## Comparing mean nearest-neighbour distance, formation energy and density across crystals that contain titanium

The mean nearest-neighbour distance, formation energy and density shown below were not measured but calculated, with PBE in CP2K, for 12 crystals that contain titanium.

| crystal | mean nearest-neighbour distance (Å) | formation energy (eV/atom) | density (g/cm³) |
|---|---|---|---|
| Ti3Nb2Al11 (P4mm) | 2.768 | −0.402 | 4.064 |
| SrCaTi2O6 (P4/mmm) | 2.113 | −3.105 | 4.404 |
| ZrTiSi4 (C2/m) | 2.530 | −0.585 | 4.441 |
| TiPdSi4 (R-3m) | 2.480 | −0.277 | 4.567 |
| CaTiTeO2 (P3m1) | 2.225 | −2.281 | 4.867 |
| TiNbAl2 (P4/mmm) | 2.831 | −0.360 | 4.886 |
| TiVSiGe (Cm) | 2.618 | −0.332 | 5.583 |
| HfTi6TaSi8 (Pmm2) | 2.623 | −0.473 | 5.932 |
| HfTiSe4 (I-4m2) | 2.586 | −1.045 | 5.958 |
| HfTi2VSi4Ge4 (C222) | 2.581 | −0.413 | 6.567 |
| PbTiO3 (R3m) | 2.003 | −2.298 | 7.730 |
| TiTa2VC4 (C2/m) | 2.166 | −0.730 | 10.157 |

The formation energy and the mean nearest-neighbour distance generally go up together here: where the formation energy is higher, the mean nearest-neighbour distance is usually larger too. The comparison of TiPdSi4 with HfTi6TaSi8 goes against the trend. Although TiPdSi4 has the higher formation energy of the two, −0.277 eV/atom rather than −0.473 eV/atom, its mean nearest-neighbour distance is smaller: 2.480 Å against 2.623 Å. If we sort the table by mean nearest-neighbour distance, TiNbAl2 comes out on top with 2.831 Å, and PbTiO3 sits at the bottom with 2.003 Å.